**Calculated density and formation energy of crystals of space group Cm**

This table collects calculated density and formation energy for 11 crystals of space group Cm, obtained with PBEsol in Quantum ESPRESSO.

| crystal | density (g/cm³) | formation energy (eV/atom) |
|---|---|---|
| CdHg3Te4 | 7.3 | -0.175 |
| AlIn2B3As6 | 5.3 | 0.096 |
| Al2GaSbN2 | 5.1 | -0.505 |
| Zn4TeSe3 | 5.5 | -0.572 |
| Ta3NbO5 | 11.4 | -1.974 |
| TaNb5N10 | 6.4 | -1.039 |
| NaLiSi4N6 | 3.1 | -1.216 |
| AlBiO3 | 8.1 | -2.151 |
| In2Ag2Si | 8.1 | 0.171 |
| Al3InSbAs3 | 4.4 | -0.293 |
| AlGaSe3 | 5.0 | -0.614 |

The data give no sign of a clear connection between formation energy and density. The highest formation energy in the table belongs to In2Ag2Si (0.171 eV/atom), the lowest to AlBiO3 (-2.151 eV/atom).